# Table: maximum atomic spin moment and gap between filled and empty levels of point defects in crystals that contain sulfur

Below are maximum atomic spin moment and gap between filled and empty levels of 13 point defects in crystals that contain sulfur. All values come from HSE06+D3(BJ) calculations run in VASP. Before these runs, all structures were relaxed using r2SCAN+D3(BJ).

```json
[
  {"crystal": "GaS", "crystal structure": "R-3m", "defect": "Ge-doped, cell of 28 atoms", "max. spin moment of an atom (μB)": 0.17, "gap between filled and empty levels (eV)": 0.532},
  {"crystal": "SnS2", "crystal structure": "CdI2 type", "defect": "Be-doped, cell of 27 atoms", "max. spin moment of an atom (μB)": 0.21, "gap between filled and empty levels (eV)": 0.000},
  {"crystal": "Ga3Se2S", "crystal structure": "P3m1", "defect": "Bi-doped, cell of 36 atoms", "max. spin moment of an atom (μB)": 0.23, "gap between filled and empty levels (eV)": 0.000},
  {"crystal": "Sb2S3", "crystal structure": "Pnma", "defect": "Ge-doped, cell of 40 atoms", "max. spin moment of an atom (μB)": 0.27, "gap between filled and empty levels (eV)": 0.914},
  {"crystal": "ZrHf4S10", "crystal structure": "C2/m", "defect": "5% As", "max. spin moment of an atom (μB)": 0.28, "gap between filled and empty levels (eV)": 0.000},
  {"crystal": "MoS2", "crystal structure": "R3m", "defect": "Bi-doped, cell of 36 atoms", "max. spin moment of an atom (μB)": 0.32, "gap between filled and empty levels (eV)": 0.167},
  {"crystal": "TiS3", "crystal structure": "P2_1/m", "defect": "Bi-doped, cell of 32 atoms", "max. spin moment of an atom (μB)": 0.33, "gap between filled and empty levels (eV)": 0.304},
  {"crystal": "WS2", "crystal structure": "P6_3/mmc", "defect": "Zn-doped, cell of 24 atoms", "max. spin moment of an atom (μB)": 0.34, "gap between filled and empty levels (eV)": 0.000},
  {"crystal": "BiS2", "crystal structure": "C2/m", "defect": "I-doped, cell of 36 atoms", "max. spin moment of an atom (μB)": 0.38, "gap between filled and empty levels (eV)": 1.346},
  {"crystal": "As2S3", "crystal structure": "P2_1/c", "defect": "Sb-doped, cell of 40 atoms", "max. spin moment of an atom (μB)": 0.50, "gap between filled and empty levels (eV)": 1.095},
  {"crystal": "SiS2", "crystal structure": "CdI2 type", "defect": "V-doped, cell of 27 atoms", "max. spin moment of an atom (μB)": 1.09, "gap between filled and empty levels (eV)": 0.870},
  {"crystal": "TiS2", "crystal structure": "CdI2 type", "defect": "V-doped, cell of 27 atoms", "max. spin moment of an atom (μB)": 1.43, "gap between filled and empty levels (eV)": 0.000},
  {"crystal": "Zr2TiVS8", "crystal structure": "P-3m1", "defect": "Se-doped, cell of 36 atoms", "max. spin moment of an atom (μB)": 1.51, "gap between filled and empty levels (eV)": 0.000}
]
```

Se-doped Zr2TiVS8 has the largest maximum atomic spin moment (1.51 μB), Ge-doped GaS the smallest (0.17 μB). In this set, the maximum atomic spin moment does not follow the gap between filled and empty levels in any clear way. Averaged over the 3 crystals that contain titanium, the maximum atomic spin moment is 1.09 μB, against 0.38 μB for the remaining ones.